## Point defects in crystals that contain tantalum: distance to the site's neighbours, maximum gap near the Fermi level, maximum atomic spin moment and change in volume per atom

Using the unnamed code at the HSE06 level, we calculated the distance to the site's neighbours, maximum gap near the Fermi level, maximum atomic spin moment and change in volume per atom of 6 point defects in crystals that contain tantalum. The values are listed below.

```
crystal  crystal structure                      defect  mean distance to neighbours (Å)  max. gap near the Fermi level (eV)  max. spin moment of an atom (μB)  change in volume (%)
TaGaO4                P2/c   P-doped, cell of 24 atoms                             2.14                                1.57                               0.2                 6.415
Ta2VO6            P4_2/mnm   S-doped, cell of 36 atoms                             2.32                                1.41                               2.4                 2.845
ScTaO4                P2/c                    12.5% Hf                             2.07                                4.88                               0.4                 0.874
LiTaO3                 R3c                    7.14% Te                             2.04                                2.95                               0.2                 0.278
YTaO4                 C2/c                    12.5% Mo                             1.87                                2.34                               0.6                -0.090
Ta3N5                 Cmcm  Ru-doped, cell of 48 atoms                             2.05                                1.44                               1.7                -0.422
```

On the whole, the maximum gap near the Fermi level is smaller where the maximum atomic spin moment is larger. ScTaO4 with 12.5% Hf and P-doped TaGaO4 go against this tendency. The maximum atomic spin moment is larger for ScTaO4 with 12.5% Hf (0.4 μB) than for P-doped TaGaO4 (0.2 μB), whereas the maximum gap near the Fermi level of ScTaO4 with 12.5% Hf, 4.88 eV, is larger than that of P-doped TaGaO4, 1.57 eV. The maximum gap near the Fermi level ranges from 1.41 eV for S-doped Ta2VO6 to 4.88 eV for ScTaO4 with 12.5% Hf.